Densities of states near the Fermi level for a set of crystals that contain silver

The following values of the densities of states near the Fermi level refer to 7 crystals that contain silver and were obtained from rSCAN calculations performed with Quantum ESPRESSO 7.5. The structural parameters on which these values rest were obtained in an earlier relaxation with r2SCAN. While the other quantities are calculated, the mean atomic mass is fixed by the chemical formula.

| crystal | DOS within 0.2 eV of the Fermi level (states/eV per atom) | mean atomic mass (u) |
|---|---|---|
| Nb3AlAgMo3 (Pmm2) | 1.02 | 87.68 |
| NbAg (CsCl type) | 0.74 | 100.39 |
| AgMo (Cmmm) | 0.65 | 101.91 |
| NbAg (Pmma) | 0.61 | 100.39 |
| TiAg (P4/nmm) | 0.38 | 77.87 |
| CsAgF3 (I4/mcm) | 0.22 | 59.55 |
| Ag2PdH4 (I4/mmm) | 0.03 | 46.60 |

The mean atomic mass and the density of states near the Fermi level tend to increase together: where the mean atomic mass is higher, the density of states near the Fermi level is mostly higher too. AgMo and Nb3AlAgMo3 illustrate that the relation is not strict: AgMo has the higher mean atomic mass of the two (101.91 u against 87.68 u), yet the lower density of states near the Fermi level (0.65 states/eV per atom against 1.02 states/eV per atom). For the subset of 3 crystals that contain niobium, the average density of states near the Fermi level amounts to 0.79 states/eV per atom, whereas the other crystals give an average of 0.32 states/eV per atom.